**Calculated substitution energy and change in volume per atom of point defects in crystals that contain germanium**

The following table covers 10 point defects in crystals that contain germanium. The substitution energy and change in volume per atom given there were calculated in UPET with PET-OMat-S.

\begin{tabular}{lrrrr}
\hline
crystal & crystal structure & defect & substitution energy (eV) & change in volume (\%) \\
\hline
Sr2Ni2SiGe & Pmm2 & As-doped, cell of 24 atoms & -0.9 & -0.38 \\
Si4GeC3 & P-43m & H-doped, cell of 32 atoms & -0.9 & -0.10 \\
Si4GeSn3 & P2 & As-doped, cell of 32 atoms & -0.2 & -1.30 \\
SiGe3 & P-4m2 & Ga-doped, cell of 64 atoms & 0.1 & 0.33 \\
GeTe & R3m & Ag-doped, cell of 32 atoms & 0.1 & -0.35 \\
Ru4Si3Ge & R3 & Mn-doped, cell of 32 atoms & 0.4 & -0.39 \\
WSiGe & Cm & As-doped, cell of 36 atoms & 0.9 & 0.66 \\
Si4Ge & R-3m & Bi-doped, cell of 30 atoms & 1.7 & 2.29 \\
HfGeSn2O8 & Immm & In-doped, cell of 24 atoms & 2.1 & 1.31 \\
Ge & diamond & C-doped, cell of 32 atoms & 2.2 & -3.96 \\
\hline
\end{tabular}

Of the crystals in the table, 7 contain silicon. Their mean substitution energy is 0.2 eV, while that of the others is 1.5 eV. In this table, the substitution energy and the change in volume per atom do not appear to be related in any clear way.

I have treated the defects as neutral, and the energies are stated relative to the pure elements, with which atoms are exchanged.